Crystals of space group P4/mmm that contain arsenic compared by Debye temperature and elastic constant C12

This entry covers 14 crystals of space group P4/mmm that contain arsenic. Their Debye temperature and elastic constant C12 come from PET-OMat-S calculations run in UPET.

| crystal | elastic Debye temperature (K) | C12 (GPa) |
|---|---|---|
| CsCu4As3 | 205 | 17.5 |
| LaPd2As2 | 220 | 61.4 |
| NaLaAsI | 221 | 42.3 |
| AlSnAsSe | 303 | 47.5 |
| AlInAs2 | 273 | 69.2 |
| RbSr3AsSe2 | 202 | 5.1 |
| CsHg4As3 | 101 | 20.1 |
| AlGeAsSe | 347 | 58.1 |
| Zr2AsN | 463 | 145.3 |
| AlPbAsSe | 236 | 50.0 |
| ScAlAs2 | 372 | 60.8 |
| KPd2As2 | 258 | 20.1 |
| GaAlAs2 | 309 | 76.2 |
| YAlAs2 | 320 | 61.5 |

- Looking at the elastic constant C12, RbSr3AsSe2 is at the low end of the table with 5.1 GPa and Zr2AsN at the high end with 145.3 GPa.
- As a rule, the elastic constant C12 and the Debye temperature go up together here, though not in every case.
- LaPd2As2 and AlSnAsSe go against this: LaPd2As2 has an elastic constant C12 of 61.4 GPa and AlSnAsSe one of 47.5 GPa, but the Debye temperature is 220 K for LaPd2As2 and 303 K for AlSnAsSe, so that of LaPd2As2 is lower.
- Take LaPd2As2 and ScAlAs2: their elastic constant C12 hardly differs (61.4 GPa versus 60.8 GPa), yet their Debye temperature is 220 K and 372 K.